## Density and band gap of crystals of three elements

Values for density and band gap of 8 crystals of three elements come from r2SCAN calculations run in VASP 6.6.1.

```
crystal	density (g/cm³)	band gap (eV)
Ta2RuN3 (P-6)	12.3	0.00
TaMoC2 (C2/m)	11.5	0.00
WMo3N4 (P-6m2)	10.8	0.00
LuYN2 (P-3m1)	8.6	0.40
Al3CoRu2 (P-3m1)	7.5	0.00
SnPb3S4 (Cmmm)	6.9	0.15
ZnCu2O4 (I4_1/a)	6.3	0.82
SnSiO4 (Pmn2_1)	5.9	2.85
```

A larger band gap usually goes with a lower density. An exception: LuYN2 has a larger band gap than Al3CoRu2 (0.40 eV, 0.00 eV), and still its density is higher (8.6 g/cm³, 7.5 g/cm³).